Calculated shear modulus and lattice parameter a are given for 16 crystals with the zinc-blende structure. The calculations used PET-MAD-S 1.6+D3(BJ) and were run in UPET 0.3.1.

| crystal | shear modulus (GPa) | a (Å) |
|---|---|---|
| SiC | 174 | 4.343 |
| GeC | 153 | 4.554 |
| SnC | 86 | 5.034 |
| GaP | 50 | 5.421 |
| AlP | 48 | 5.450 |
| AlAs | 40 | 5.653 |
| ZnS | 34 | 5.362 |
| ZnSe | 31 | 5.633 |
| InP | 30 | 5.875 |
| GaSb | 29 | 6.103 |
| AlSb | 26 | 6.152 |
| ZnTe | 24 | 6.072 |
| CdSe | 15 | 6.100 |
| HgSe | 12 | 6.165 |
| CdTe | 11 | 6.511 |
| HgS | 10 | 5.903 |

The shear modulus and the lattice parameter a broadly move in opposite directions: a higher shear modulus usually comes with a smaller lattice parameter a. The tendency does not hold for AlSb compared with HgS. With a higher shear modulus (26 GPa, against 10 GPa for HgS), AlSb has a larger lattice parameter a, 6.152 Å against 5.903 Å. Of the crystals listed, SiC has the highest shear modulus, at 174 GPa, and HgS the lowest, at 10 GPa.